### A table of crystals that contain sulfur with their formation energy, volume per atom and band gap

Here are 10 crystals that contain sulfur together with their formation energy, volume per atom and band gap. These values are calculated, not measured: the method is r2SCAN+rVV10, and the program is VASP 6.6.1.

| crystal | formation energy (eV/atom) | volume per atom (Å³) | band gap (eV) |
|---|---|---|---|
| TaW3S8 (Cm) | -1.039 | 18.28 | 0.0 |
| Re2Te2SeS (P3m1) | 0.001 | 21.83 | 0.0 |
| NbReTe3S (P3m1) | -0.268 | 24.30 | 0.0 |
| Sn2Pb2Se3S (I4/mmm) | -0.557 | 27.36 | 0.0 |
| HfMoTeS3 (P3m1) | -0.994 | 21.40 | 0.0 |
| Pb4P2Te2S5 (R-3m) | -0.349 | 25.15 | 0.3 |
| Sb2TeSeS (R3m) | -0.252 | 27.93 | 0.5 |
| Hf2TiS6 (P-31m) | -1.774 | 21.30 | 0.8 |
| PtSnSe2S2 (Pm) | -0.500 | 22.33 | 0.8 |
| W2Se3S (Pmn2_1) | -0.691 | 20.06 | 1.1 |

The highest formation energy in the table belongs to Re2Te2SeS (0.001 eV/atom). The lowest belongs to Hf2TiS6 (-1.774 eV/atom). As a rule, volume per atom and formation energy move together in this table. A larger volume per atom tends to come with a higher formation energy, though not in every case.

A departure from this is found for Sn2Pb2Se3S and Re2Te2SeS. Although the volume per atom of Sn2Pb2Se3S is larger (27.36 Å³ versus 21.83 Å³), its formation energy is lower (-0.557 eV/atom versus 0.001 eV/atom). The 5 crystals that contain tellurium have a mean formation energy of -0.372 eV/atom. For the others, the mean is -0.912 eV/atom.